### Crystals that contain boron compared by shear modulus, longitudinal speed of sound and bulk modulus

The table collects calculated shear modulus, longitudinal speed of sound and bulk modulus for 10 crystals that contain boron. The method was SevenNet-0, and the program SevenNet.

| crystal | shear modulus (GPa) | longitudinal speed of sound (km/s) | bulk modulus (GPa) |
|---|---|---|---|
| Al2B3Sb5 (Imm2) | 27.8 | 4.697 | 78.0 |
| Pd4B3 (C2/c) | 35.4 | 4.825 | 173.2 |
| GaBAs2 (I-42d) | 31.8 | 4.836 | 80.9 |
| ThWB4 (Cmmm) | 72.2 | 5.078 | 189.9 |
| ThMoB4 (Cmmm) | 76.4 | 5.774 | 197.9 |
| TaB2 (P6/mmm) | 96.6 | 5.989 | 305.7 |
| CrMoB2 (I4_1md) | 86.6 | 7.437 | 297.3 |
| MnCo3B4 (Pm) | 91.2 | 7.563 | 293.9 |
| MgB2 (P6/mmm) | 72.1 | 9.531 | 144.2 |
| Al5B3N8 (Pm) | 105.6 | 10.738 | 238.7 |

The bulk modulus ranges from 78.0 GPa for Al2B3Sb5 to 305.7 GPa for TaB2. Crystals with a higher bulk modulus mostly have a higher shear modulus as well. Not every pair fits, however. For CrMoB2 and Al5B3N8 the bulk modulus is 297.3 GPa and 238.7 GPa, and the shear modulus is 86.6 GPa and 105.6 GPa, so the higher bulk modulus here goes with the lower shear modulus.